# Computed Fermi velocity and density of states near the Fermi level for crystals of three elements

The table below lists the Fermi velocity and density of states near the Fermi level of 7 crystals of three elements, calculated with LDA in Quantum ESPRESSO. The crystal structures were relaxed beforehand with PBEsol. The chemical formula fixes the mean atomic mass, so this quantity requires no calculation.

| crystal | mean Fermi velocity (×10⁵ m/s) | DOS within 0.2 eV of the Fermi level (states/eV per atom) | mean atomic mass (u) |
|---|---|---|---|
| LiTiO2 (R-3m) | 3.858 | 0.4 | 21.70 |
| Be2CoNi (Heusler) | 5.044 | 0.4 | 33.91 |
| ZrVC2 (R-3m) | 4.044 | 0.4 | 41.55 |
| Zr2CN (R-3m) | 8.129 | 0.3 | 52.12 |
| NbCo2Ru (P4/mmm) | 3.348 | 1.0 | 77.96 |
| GaCdCu (Pmmm) | 10.414 | 0.3 | 81.89 |
| CuPt2Pb (Heusler) | 6.729 | 0.6 | 165.23 |

Across the table, the Fermi velocity is usually lower where the density of states near the Fermi level is higher. Against this tendency, the Fermi velocity of CuPt2Pb is higher than that of LiTiO2, 6.729 ×10⁵ m/s as opposed to 3.858 ×10⁵ m/s, even though CuPt2Pb has the higher density of states near the Fermi level of the two (0.6 states/eV per atom as opposed to 0.4 states/eV per atom). Values of the Fermi velocity extend from 10.414 ×10⁵ m/s in the case of GaCdCu to 3.348 ×10⁵ m/s in the case of NbCo2Ru.